Table: band gap, electron affinity, surface energy and ionisation energy of films that contain arsenic

For 13 films that contain arsenic, we calculated the band gap, electron affinity, surface energy and ionisation energy with PBEsol, using GPAW 26.7.0. The results are collected in the following table.

| crystal | crystal structure | film | band gap (eV) | electron affinity (eV) | surface energy (J/m²) | ionisation energy (eV) |
|---|---|---|---|---|---|---|
| Ba2CdAs2(100) | Cmc2_1 | 4.6 Å | 1.04 | 1.56 | 0.6 | 2.60 |
| K4ZnAs2(11-20) | R-3m | 14.2 Å | 0.42 | 2.48 | 0.3 | 2.90 |
| Ga3SbAs2(010) | Imm2 | 12.4 Å | 0.52 | 4.06 | 0.7 | 4.58 |
| In3SbAsP(010) | Imm2 | 10.9 Å | 0.50 | 4.17 | 0.5 | 4.67 |
| Ga4InAs5(100) | I-4 | 4.6 Å | 0.48 | 4.26 | 1.0 | 4.74 |
| In6Sb2AsP3(010) | Cm | 13.0 Å | 0.65 | 4.17 | 0.5 | 4.82 |
| InAs(110) | zinc blende | 10.7 Å | 0.63 | 4.23 | 0.6 | 4.87 |
| In4SbAsP2(010) | Cm | 6.4 Å | 0.35 | 4.62 | 0.6 | 4.97 |
| Al2In2BAs5(010) | Cm | 6.0 Å | 0.25 | 4.84 | 0.7 | 5.10 |
| AlGaInAs3(11-20) | P3m1 | 6.2 Å | 0.29 | 4.85 | 0.7 | 5.14 |
| InBAsP(100) | Pmn2_1 | 7.4 Å | 1.09 | 4.15 | 0.7 | 5.24 |
| In3AsP2(11-20) | P3m1 | 4.2 Å | 1.64 | 3.66 | 0.5 | 5.30 |
| Al5As4P(010) | Cm | 6.0 Å | 0.26 | 5.18 | 0.9 | 5.43 |

The band gap is largest for In3AsP2(11-20) (1.64 eV) and smallest for Al2In2BAs5(010) (0.25 eV). In most cases, the crystal with the larger electron affinity has the smaller band gap. This does not hold for In6Sb2AsP3(010) and K4ZnAs2(11-20). The electron affinity of In6Sb2AsP3(010) is larger (4.17 eV against 2.48 eV), but its band gap of 0.65 eV is larger than the 0.42 eV of K4ZnAs2(11-20). Averaged over the 3 crystals that contain aluminium, the band gap is 0.27 eV. For the remaining crystals the mean is 0.73 eV.